9 sheets that contain oxygen, ionisation energy and electron affinity. All values calculated with LDA in GPAW. Structures: relaxed with rev-vdW-DF2 prior to these calculations.

| crystal | form | ionisation energy (eV) | electron affinity (eV) |
|---|---|---|---|
| MnH2O2 | 3 layers | 1.97 | 1.89 |
| HfSnO3 | 2 layers | 5.20 | 2.67 |
| SnO | single layer | 5.67 | 3.18 |
| Sn2PbO3 | 2 layers | 4.70 | 3.34 |
| GeSn3O4 | 2 layers | 4.91 | 3.58 |
| TiGeO3 | 2 layers | 5.57 | 4.21 |
| WO2 | 3 layers | 6.46 | 5.34 |
| MoBr2O2 | single layer | 6.79 | 5.88 |
| WMoO6 | 2 layers | 9.07 | 7.93 |

Of the crystals listed, WMoO6 has the largest electron affinity and MnH2O2 the smallest. In most cases, the higher the ionisation energy, the larger the electron affinity. One exception: HfSnO3, with ionisation energy 5.20 eV, has an electron affinity of 2.67 eV, while Sn2PbO3, with ionisation energy 4.70 eV, has 3.34 eV. So HfSnO3 has the higher ionisation energy but its electron affinity is smaller. Compared with GeSn3O4, SnO too has the higher ionisation energy (5.67 eV against 4.91 eV) but an electron affinity that is smaller (3.18 eV against 3.58 eV).